All 13 oxygen vacancies in the table were run through the unnamed plane-wave code with PBE to obtain their gap between filled and empty levels, defect formation energy and outward shift of the neighbours.

```
crystal     crystal structure                                               defect  gap between filled and empty levels (eV)  defect formation energy (eV)  mean outward shift of neighbours (Å)
TiSn3O8                  C222            O vacancy (site 2 of 3), cell of 35 atoms                                      1.84                          3.67                                -0.144
TiO2                    Fd-3m                          O vacancy, cell of 23 atoms                                      0.60                          6.03                                -0.103
MnO                      R-3m                          O vacancy, cell of 27 atoms                                      0.59                          1.43                                -0.100
MgZnO2                  P-4m2                          O vacancy, cell of 31 atoms                                      2.05                          4.66                                -0.088
Rh2O3                    R-3c                          O vacancy, cell of 39 atoms                                      0.20                          1.54                                -0.081
MgZn2Cd3O6               P3m1            O vacancy (site 3 of 6), cell of 35 atoms                                      0.00                          3.19                                -0.065
YTaO4                    P2/c            O vacancy (4-fold site), cell of 23 atoms                                      1.20                          5.85                                -0.024
SiGeO4                 P2_1/c  O vacancy (next to 1 Ge and 2 Si), cell of 35 atoms                                      2.53                          4.85                                -0.022
HfTiO4                   C2/m            O vacancy (site 1 of 4), cell of 35 atoms                                      0.61                          6.06                                 0.002
ZrO2                   P2_1/c            O vacancy (4-fold site), cell of 23 atoms                                      1.04                          5.95                                 0.004
MgO                  wurtzite                          O vacancy, cell of 47 atoms                                      1.95                          6.06                                 0.008
Ba2LaTaO6                 R-3                          O vacancy, cell of 29 atoms                                      0.30                          6.28                                 0.030
Ba3Zr2O7               I4/mmm            O vacancy (site 2 of 3), cell of 23 atoms                                      0.00                          6.26                                 0.060
```

Crystals with a larger outward shift of the neighbours tend to have a higher defect formation energy as well, though not in every case. An exception is the O vacancy in MgZn2Cd3O6 against the O vacancy in TiO2. Its outward shift of the neighbours is larger (-0.065 Å against -0.103 Å), yet its defect formation energy is lower (3.19 eV against 6.03 eV).

For the defect energies, atoms are exchanged with the pure elements and the defects are neutral.